Below are 6 crystals of space group I4/mmm that contain arsenic. The columns give their volume per atom, formation energy and density. These values come from PET-OMat-S calculations in UPET 0.3.1. The mean atomic mass is a property of the formula. The calculations do not produce it.

```
crystal,volume per atom (Å³),mean atomic mass (u),formation energy (eV/atom),density (g/cm³)
NdPd2As2,19.474,101,-0.842,8.645
BaRu2As2,21.993,98,-0.662,7.389
BaZn2As2,23.720,84,-0.646,5.851
CaCo2As2,16.506,62,-0.598,6.193
CaFe2As2,16.554,60,-0.516,6.051
Pt3As,16.252,165,-0.037,16.863
```

Of all crystals here, BaZn2As2 has the largest volume per atom. Its value is 23.720 Å³. The smallest volume per atom is that of Pt3As, at 16.252 Å³. The formation energy mostly falls as the volume per atom grows. A few crystals may break this pattern. An exception: BaZn2As2 has a volume per atom of 23.720 Å³, above the 19.474 Å³ of NdPd2As2. Its formation energy, -0.646 eV/atom, is higher than the -0.842 eV/atom of NdPd2As2. The volume per atom hardly differs between CaCo2As2 and Pt3As. It is 16.506 Å³ and 16.252 Å³. The formation energy is clearly different, at -0.598 eV/atom and -0.037 eV/atom.